Calculated values of shear modulus, minimum optical phonon frequency and transverse speed of sound are given for 13 crystals that contain silicon. All calculations were carried out in MACE at the MACE-MPA-0+D3(BJ) level.

| crystal | structure | shear modulus (GPa) | min. optical phonon at Γ (cm⁻¹) | transverse speed of sound (km/s) |
|---|---|---|---|---|
| ZnAl6SiN8 | Pm | 108.90 | 126.37 | 5.46 |
| SnSiO4 | Cmmm | 132.83 | 135.29 | 4.78 |
| Mg2SiSnO6 | R3 | 93.01 | 196.01 | 4.41 |
| Mg2TiSiO6 | Cm | 63.22 | 136.91 | 4.13 |
| SnSiO4 | I4_1md | 89.93 | 121.28 | 3.95 |
| GaSiO3 | P-31m | 65.25 | 175.60 | 3.95 |
| CoIrSi2 | P2_1 | 124.24 | 109.17 | 3.39 |
| In2SiGeO7 | Cm | 51.48 | 96.71 | 3.13 |
| SiGeSn2O8 | I-4 | 58.52 | 99.88 | 3.05 |
| Hf3Si3N8 | C2 | 53.29 | 78.02 | 2.66 |
| HfSi2GeO8 | C2 | 19.43 | 60.08 | 2.27 |
| Zr3Si3N8 | Pm | 19.42 | 55.19 | 2.17 |
| Zn4Si3GeSb8 | P-4 | 17.86 | 38.38 | 1.84 |

The lowest shear modulus was calculated for Zn4Si3GeSb8, 17.86 GPa, whereas SnSiO4 (Cmmm) reaches the highest shear modulus in the set, 132.83 GPa. In general, the transverse speed of sound is higher where the shear modulus is higher. This does not hold for CoIrSi2 compared with Mg2TiSiO6. With a higher shear modulus, 124.24 GPa versus 63.22 GPa, CoIrSi2 nonetheless has a lower transverse speed of sound, 3.39 km/s versus 4.13 km/s. For the subset of 4 crystals that contain germanium, the average shear modulus amounts to 36.82 GPa, whereas the other crystals average 83.34 GPa.